## Mean nearest-neighbour distance and density of states near the Fermi level of crystals that contain selenium

Calculations with rev-vdW-DF2 in Quantum ESPRESSO give the mean nearest-neighbour distance and density of states near the Fermi level of 10 crystals that contain selenium, collected in the table below. The mean atomic mass is not a result of the calculations. It follows directly from the chemical formula.

| crystal | mean nearest-neighbour distance (Å) | DOS within 0.2 eV of the Fermi level (states/eV per atom) | mean atomic mass (u) |
|---|---|---|---|
| TiSn2Se3S3 (P3m1) | 2.60 | 0.09 | 69 |
| Zr2SeS3 (P3m1) | 2.59 | 0.27 | 60 |
| Ti3Te2Se4 (P-3m1) | 2.62 | 0.40 | 79 |
| NbTeSe (P-6m2) | 2.71 | 1.10 | 100 |
| NiSe (R3m) | 2.37 | 0.55 | 69 |
| Cd3Te2Se (P-3m1) | 2.95 | 0.42 | 112 |
| NiSe (NiAs type) | 2.49 | 0.64 | 69 |
| TiSnTe2Se2 (P3m1) | 2.77 | 0.53 | 97 |
| Cu2SeS (P4mm) | 2.34 | 0.72 | 60 |
| Pt2Te2SeS (P3m1) | 2.59 | 0.31 | 126 |

Looking at density of states near the Fermi level alone, NbTeSe leads with 1.10 states/eV per atom, and TiSn2Se3S3 trails with 0.09 states/eV per atom. No clear pattern links mean nearest-neighbour distance and density of states near the Fermi level among these crystals. Among the 4 crystals that contain sulfur, the mean density of states near the Fermi level is 0.35 states/eV per atom. For all the others it is 0.61 states/eV per atom.